Calculated values of the mean nearest-neighbour distance and maximum zone-centre phonon frequency without LO shift are given below for 11 crystals of space group I4/mmm. They were obtained with PBEsol, using SIESTA 5.4.2.

```
crystal     mean nearest-neighbour distance (Å)  max. phonon at Γ, no LO shift (cm⁻¹)
Hf2Cd                                      3.04                                144.00
NiW2                                       2.64                                148.45
ZrAu2                                      2.88                                196.41
Cd4Ni                                      2.60                                217.20
K2Na3Cl5                                   2.82                                238.19
MoGe2                                      2.68                                277.21
TiNbAl2                                    2.79                                319.32
V2Se5                                      2.31                                332.17
TaAl2Cu                                    2.69                                350.80
CaPd2P2                                    2.47                                460.21
BaLi2Ta2O7                                 2.04                                785.75
```

The values of the mean nearest-neighbour distance extend from 2.04 Å, obtained for BaLi2Ta2O7, up to 3.04 Å, obtained for Hf2Cd. The mean nearest-neighbour distance and the maximum zone-centre phonon frequency without LO shift are broadly related in the opposite sense, a larger mean nearest-neighbour distance usually going with a lower maximum zone-centre phonon frequency without LO shift. The tendency does not hold for K2Na3Cl5 and NiW2. Here K2Na3Cl5 has the larger mean nearest-neighbour distance (2.82 Å, against 2.64 Å for NiW2), but its maximum zone-centre phonon frequency without LO shift, 238.19 cm⁻¹, is higher than the 148.45 cm⁻¹ found for NiW2.